A table of crystals that contain silicon and their mean nearest-neighbour distance, formation energy and density

The table below lists the mean nearest-neighbour distance, formation energy and density of 11 crystals that contain silicon. All values were calculated with r2SCAN in the unnamed plane-wave code.

```
crystal	structure	mean nearest-neighbour distance (Å)	formation energy (eV/atom)	density (g/cm³)
ThAu2Si2	I4/mmm	2.611	-0.578	11.83
Ti3TaSi4	Pmm2	2.659	-0.427	6.03
SrSiO3	cubic perovskite	1.980	-2.994	5.55
LaSiO	R-3m	2.409	-2.294	5.01
Ti3MoSi4	Pmm2	2.614	-0.411	4.96
ZnSiSbAs	I2_12_12_1	2.466	-0.117	4.94
ZrSi3Ge2N8	Cc	1.771	-0.898	4.23
VSiC2	P3m1	1.901	-0.089	3.92
SiPbO4	F-43m	1.674	-1.617	3.45
SnSiO4	F-43m	1.657	-2.141	2.63
SiO2	I-42d	1.613	-3.016	2.23
```

The mean nearest-neighbour distance runs from 1.613 Å for SiO2 up to 2.659 Å for Ti3TaSi4. There is a tendency here: a higher density usually goes along with a larger mean nearest-neighbour distance. SrSiO3 and Ti3MoSi4 go against this. With 5.55 g/cm³, SrSiO3 has the higher density (for Ti3MoSi4 it is 4.96 g/cm³), but the mean nearest-neighbour distance of SrSiO3, 1.980 Å, is smaller than that of Ti3MoSi4, 2.614 Å.